# Crystals of space group P2_1/m, calculated density and volume per atom

We ran PET-OMat-S calculations in UPET 0.3.1 for 11 crystals of space group P2_1/m and report their density and volume per atom in the following table. The column with the mean atomic mass needs no calculation, since the formula fixes it.

```
crystal	mean atomic mass (u)	density (g/cm³)	volume per atom (Å³)
TiVCo2Si2	45.47	6.0	12.530
Sc3BN4	25.21	3.6	11.532
NiPt3Si4	94.53	10.8	14.538
TiNbCo2Si2	52.47	6.6	13.257
Al3Ga	37.67	3.7	16.919
TaNbC	95.29	11.2	14.127
Si3Ge	39.22	3.1	21.144
CoNiSi2	43.45	6.0	11.956
WMo	139.90	14.5	15.982
Sc2GaInN4	41.31	6.0	11.508
TiTaCo2Si2	67.14	8.5	13.172
```

For these crystals, knowing the mean atomic mass tells you little about the volume per atom. The series TiVCo2Si2 12.530 Å³, TiNbCo2Si2 13.257 Å³, TiTaCo2Si2 13.172 Å³ replaces one element by the next member of its group, and the volume per atom goes up and down along the way. At the top of the range in volume per atom sits Si3Ge with 21.144 Å³, and at the bottom Sc2GaInN4 with 11.508 Å³.